Table of minimum direct gap and electron affinity for films with (11-20) faces

9 films with (11-20) faces. Columns: minimum direct gap and electron affinity. Values calculated with LDA, run in VASP. Relaxation was done separately, with PBEsol.

| crystal | crystal structure | film | minimum direct gap (eV) | electron affinity (eV) |
|---|---|---|---|---|
| MgSnO3(11-20) | R-3 | 7.9 Å | 1.3 | 5.76 |
| Hg2SeS(11-20) | P3m1 | 8.5 Å | 0.8 | 4.93 |
| AlP(11-20) | wurtzite | 5.8 Å | 1.5 | 4.73 |
| GaBSb2(11-20) | R3m | 8.0 Å | 0.6 | 4.59 |
| AlBSbAs(11-20) | P3m1 | 3.8 Å | 0.7 | 4.55 |
| AgInTe2(11-20) | P3m1 | 9.1 Å | 0.8 | 4.52 |
| CuH(11-20) | wurtzite | 4.2 Å | 0.8 | 4.11 |
| Ge(11-20) | P6_3/mmc | 6.0 Å, H-capped | 2.2 | 3.28 |
| NaLi5P2(11-20) | P3m1 | 8.6 Å | 1.0 | 2.73 |

Electron affinity versus minimum direct gap: no discernible pattern. MgSnO3(11-20) has the largest electron affinity in the table, 5.76 eV. NaLi5P2(11-20) has the smallest, 2.73 eV.